Crystals that contain selenium and their density, volume per atom and minimum direct gap

Below are 14 crystals that contain selenium. Their density, volume per atom and minimum direct gap were calculated with PBE+U. The program was VASP 6.6.1. Note the difference between the columns. The mean atomic mass follows from the formula, not from the calculations.

\begin{tabular}{lrrrrr}
\hline
crystal & structure & density (g/cm³) & volume per atom (Å³) & mean atomic mass (u) & minimum direct gap (eV) \\
\hline
PbSe & zinc blende & 5.803 & 40.9 & 143.1 & 1.17 \\
CdSe & zinc blende & 5.329 & 29.8 & 95.7 & 0.49 \\
NaMn2InSe4 & I-42m & 4.019 & 29.1 & 70.4 & 1.75 \\
ZnPbSeS & P3m1 & 5.660 & 28.1 & 95.9 & 1.62 \\
MgSe & zinc blende & 3.188 & 26.9 & 51.6 & 2.54 \\
MgZn5Te3Se3 & P3m1 & 5.032 & 26.7 & 80.9 & 0.82 \\
Zn2TeSe & P3m1 & 5.347 & 26.2 & 84.3 & 0.65 \\
CdPb2SeS2 & P3m1 & 7.211 & 25.7 & 111.7 & 0.71 \\
MgPb2SeS2 & P3m1 & 6.480 & 24.8 & 97.0 & 0.76 \\
Zn4TeSe3 & R3m & 5.265 & 24.7 & 78.3 & 0.62 \\
ZnSe & zinc blende & 5.175 & 23.2 & 72.2 & 1.48 \\
Zn4Se3S & R3m & 4.935 & 22.3 & 66.3 & 1.54 \\
GaCuSeS & Cc & 4.840 & 21.0 & 61.1 & 0.84 \\
Zn4Se3O & R3m & 5.288 & 20.2 & 64.3 & 0.20 \\
\hline
\end{tabular}

Crystals with a higher mean atomic mass mostly have a higher density as well. Not every pair follows the trend. For MgZn5Te3Se3, the mean atomic mass is 80.9 u and the density is 5.032 g/cm³. For Zn4Se3O, they are 64.3 u and 5.288 g/cm³. So MgZn5Te3Se3 has the higher mean atomic mass but the lower density. Why is MgZn5Te3Se3 less dense than Zn4Se3O, although its atoms are heavier? Density equals mean atomic mass divided by volume per atom. The volume per atom of MgZn5Te3Se3 is 26.7 Å³, against 20.2 Å³ for Zn4Se3O. That difference accounts for the lower density. Calculations of this kind do not show whether all of these crystals can be made. Some of them exist only on paper.